Listed below are the minimum direct gaps of 15 crystals that contain oxygen. The values were calculated with Quantum ESPRESSO at the LDA level. Structural relaxation was performed separately, using PBEsol, before the properties were computed. The mean atomic mass column is determined by the formula of each crystal, not by the calculations.

| crystal | mean atomic mass (u) | minimum direct gap (eV) |
|---|---|---|
| ZrSO (P-4m2) | 46.4 | 1.449 |
| SiO2 (C2) | 20.0 | 5.643 |
| Hg3PClO4 (P2_13) | 81.4 | 2.508 |
| ZnAl2O4 (spinel) | 26.2 | 4.009 |
| MgZn3O4 (P3m1) | 35.6 | 1.117 |
| SrZrO3 (Imma) | 45.4 | 3.631 |
| Nb2O5 (Pmmn) | 38.0 | 2.829 |
| MgGa2O4 (spinel) | 32.5 | 3.294 |
| HfO2 (P2_1/c) | 70.2 | 4.007 |
| ZrTiPb2O6 (I4mm) | 64.9 | 2.559 |
| Sr3Hf2O7 (I4/mmm) | 61.0 | 3.752 |
| TaNbO5 (Pmm2) | 50.6 | 2.588 |
| MgGeO3 (Pnma) | 29.0 | 3.087 |
| ZrO2 (P4_2/mnm) | 41.1 | 3.554 |
| Li2FeO3 (Cmc2_1) | 19.6 | 0.184 |

The largest minimum direct gap is found for SiO2 (5.643 eV), the smallest for Li2FeO3 (0.184 eV). No clear relation between mean atomic mass and minimum direct gap is apparent in this set.